Here we compare 8 lead-doped crystals by their substitution energy, change in volume per atom and distance to the site's neighbours. The values are not measured but calculated, with MACE-MPA-0 in MACE.

```
crystal     crystal structure                      defect  substitution energy (eV)  change in volume (%)  mean distance to neighbours (Å)
SiGe                   P6_3mc  Pb-doped, cell of 32 atoms                     1.184                  1.83                            2.614
CuAsS                    Pnma  Pb-doped, cell of 48 atoms                     0.196                  1.06                            2.741
Mg2InAgTe4              I-42m  Pb-doped, cell of 40 atoms                     0.669                  1.66                            3.103
TaAlB4                   Pmmm  Pb-doped, cell of 24 atoms                     4.133                  6.04                            2.619
ZrTiN2                 P4/mmm  Pb-doped, cell of 32 atoms                     6.176                  3.64                            2.445
GeTe                      R3m  Pb-doped, cell of 54 atoms                    -0.329                  1.02                            3.206
TaNbC2                  P-6m2  Pb-doped, cell of 36 atoms                     4.968                  1.73                            2.302
Al4Bi2O9                 Pbam  Pb-doped, cell of 30 atoms                     1.042                  0.26                            2.348
```

Of all the crystals listed, Pb-doped TaAlB4 has the largest change in volume per atom (6.04 %) and Pb-doped Al4Bi2O9 the smallest (0.26 %). By and large, change in volume per atom and substitution energy rise together in this table, with a larger change in volume per atom usually meaning a higher substitution energy. Not every pair fits, however. For Pb-doped CuAsS and Pb-doped Al4Bi2O9 the change in volume per atom is 1.06 % and 0.26 %, and the substitution energy is 0.196 eV and 1.042 eV, so the larger change in volume per atom here goes with the lower substitution energy. Defect energies here refer to neutral defects, where atoms are exchanged with the pure elements.